### Formation energy, mean nearest-neighbour distance and density in crystals that contain aluminium

For 11 crystals that contain aluminium, the formation energy, mean nearest-neighbour distance and density given below were calculated with PBE, using the unnamed code. The column of mean atomic mass depends only on the formula of each crystal, not on the calculations.

```json
[
  {"crystal": "Al4CoCu2Ir (Cmm2)", "formation energy (eV/atom)": -0.523, "mean atomic mass (u)": 60.8, "mean nearest-neighbour distance (Å)": 2.53, "density (g/cm³)": 7.69},
  {"crystal": "Al5P3N2 (R3m)", "formation energy (eV/atom)": -0.610, "mean atomic mass (u)": 25.6, "mean nearest-neighbour distance (Å)": 2.11, "density (g/cm³)": 2.58},
  {"crystal": "Al4AsPO3 (P-6m2)", "formation energy (eV/atom)": -1.033, "mean atomic mass (u)": 29.1, "mean nearest-neighbour distance (Å)": 2.16, "density (g/cm³)": 3.32},
  {"crystal": "AlGa2InO6 (Cm)", "formation energy (eV/atom)": -2.010, "mean atomic mass (u)": 37.7, "mean nearest-neighbour distance (Å)": 1.87, "density (g/cm³)": 5.40},
  {"crystal": "ScAlO3 (P4/mbm)", "formation energy (eV/atom)": -3.009, "mean atomic mass (u)": 24.0, "mean nearest-neighbour distance (Å)": 1.93, "density (g/cm³)": 4.14},
  {"crystal": "Al3Ga2P5 (I-4m2)", "formation energy (eV/atom)": -0.553, "mean atomic mass (u)": 37.5, "mean nearest-neighbour distance (Å)": 2.38, "density (g/cm³)": 2.98},
  {"crystal": "TiTaAlC (P6_3mc)", "formation energy (eV/atom)": -0.701, "mean atomic mass (u)": 67.0, "mean nearest-neighbour distance (Å)": 2.32, "density (g/cm³)": 7.85},
  {"crystal": "AlAuSb4O12 (P2/m)", "formation energy (eV/atom)": -1.221, "mean atomic mass (u)": 50.2, "mean nearest-neighbour distance (Å)": 2.03, "density (g/cm³)": 6.69},
  {"crystal": "Al2Ga3SbAs4 (R3m)", "formation energy (eV/atom)": -0.338, "mean atomic mass (u)": 68.5, "mean nearest-neighbour distance (Å)": 2.50, "density (g/cm³)": 4.57},
  {"crystal": "AlW2N (P6_3/mmc)", "formation energy (eV/atom)": -0.006, "mean atomic mass (u)": 102.2, "mean nearest-neighbour distance (Å)": 2.34, "density (g/cm³)": 13.09},
  {"crystal": "TiAl2CoNi2 (Amm2)", "formation energy (eV/atom)": -0.472, "mean atomic mass (u)": 46.4, "mean nearest-neighbour distance (Å)": 2.47, "density (g/cm³)": 6.08}
]
```

The density ranges from 2.58 g/cm³ for Al5P3N2 to 13.09 g/cm³ for AlW2N. A higher density tends to accompany a higher mean atomic mass, though not in every case.

AlAuSb4O12 departs from this tendency: its density is higher than that of Al2Ga3SbAs4 (6.69 g/cm³ against 4.57 g/cm³), yet its mean atomic mass is lower (50.2 u against 68.5 u). For Al2Ga3SbAs4, the heavier atoms are more than offset by a larger volume per atom, 24.86 Å³ compared with 12.45 Å³ for AlAuSb4O12, and Al2Ga3SbAs4 is consequently less dense than AlAuSb4O12. The 3 crystals in the table that contain phosphorus differ in mean density from the others: 2.96 g/cm³ compared with 6.94 g/cm³.